Calculations with PET-OMat-S in UPET 0.3.1 gave the formation energy and bulk modulus of 11 crystals that contain tantalum, which are listed in the table.

```
crystal         structure  formation energy (eV/atom)  bulk modulus (GPa)
Zr2TaN3             P-3m1                      -1.531               266.1
TiTaN2               Imm2                      -1.388               297.9
TaNbVC3              Imm2                      -0.507               286.5
Ta2Ir              I4/mcm                      -0.427               234.1
TaCo2Ir            P4/mmm                      -0.402               257.1
Ta3W2C5              C2/m                      -0.276               322.9
TiTa2VSi4            P2/m                      -0.145               140.3
Ta3NbGe4Bi2Sb2       I4mm                      -0.094               121.4
Ta4AlCo8Ag3        I4/mmm                      -0.023               194.1
TaSi3Ge2C2             Pm                       0.118               132.0
HfTa2CrW2            C2/m                       0.132               204.1
```

The bulk modulus ranged from 121.4 GPa for Ta3NbGe4Bi2Sb2 to 322.9 GPa for Ta3W2C5. In most pairs of crystals, the one with the higher bulk modulus had the lower formation energy. Ta3W2C5 and Zr2TaN3 did not fit this. The bulk modulus of Ta3W2C5 was higher (322.9 GPa against 266.1 GPa), but its formation energy, -0.276 eV/atom, was higher than the -1.531 eV/atom of Zr2TaN3.